Calculated densities of states at the Fermi level for crystals that contain carbon

For 8 crystals that contain carbon, we calculated the densities of states at the Fermi level with PBE, using ABINIT. The results are collected in the table that follows. The crystal structures used here had been relaxed beforehand with a different method, PBEsol. Only the mean atomic mass does not come from the calculations, since it is determined by the formula.

| crystal | structure | mean atomic mass (u) | DOS at the Fermi level (states/eV per atom) |
|---|---|---|---|
| Sn3C5 | P-43m | 52.0 | 0.135 |
| VPbCO | P3m1 | 71.5 | 0.180 |
| Ta2C | CdI2 type | 124.6 | 0.233 |
| TiTaVC3 | P3m1 | 52.6 | 0.327 |
| TaNbVC3 | P3m1 | 60.1 | 0.397 |
| ZrTaNbVC4 | R3m | 58.0 | 0.425 |
| TaVWC3 | P3m1 | 75.3 | 0.475 |
| TaVMoC3 | P3m1 | 60.6 | 0.519 |

In this table, the density of states at the Fermi level and the mean atomic mass show no clear relation to each other. The density of states at the Fermi level ranges from 0.135 states/eV per atom for Sn3C5 up to 0.519 states/eV per atom for TaVMoC3.